Calculated band gaps for crystals of two elements

Using VASP 6.6.1 with r2SCAN+D3(BJ), we computed the band gaps of 8 crystals of two elements. The results are listed in the table. All crystals had first been relaxed with rev-vdW-DF2, and these structures were then used for the calculations. Unlike the other columns, the mean atomic mass did not come from the calculations, since it follows from the formula alone.

```json
[
  {"crystal": "Lu2S3", "structure": "Pnma", "band gap (eV)": 0.9, "mean atomic mass (u)": 89.22},
  {"crystal": "VSe2", "structure": "R3m", "band gap (eV)": 0.0, "mean atomic mass (u)": 69.63},
  {"crystal": "As5P", "structure": "Aem2", "band gap (eV)": 0.0, "mean atomic mass (u)": 67.60},
  {"crystal": "Sb2Se3", "structure": "Pnma", "band gap (eV)": 1.0, "mean atomic mass (u)": 96.09},
  {"crystal": "TaSe2", "structure": "R3m", "band gap (eV)": 0.0, "mean atomic mass (u)": 112.96},
  {"crystal": "InS", "structure": "P6_3/mmc", "band gap (eV)": 1.1, "mean atomic mass (u)": 73.44},
  {"crystal": "NbSe2", "structure": "R3m", "band gap (eV)": 0.0, "mean atomic mass (u)": 83.62},
  {"crystal": "GaS", "structure": "P6_3/mmc", "band gap (eV)": 1.9, "mean atomic mass (u)": 50.89}
]
```

Across the table, the mean atomic mass did not follow the band gap in any clear way. Splitting the table into the 3 crystals that contain sulfur and the rest gave a mean band gap of 1.3 eV for the first group and 0.2 eV for the second.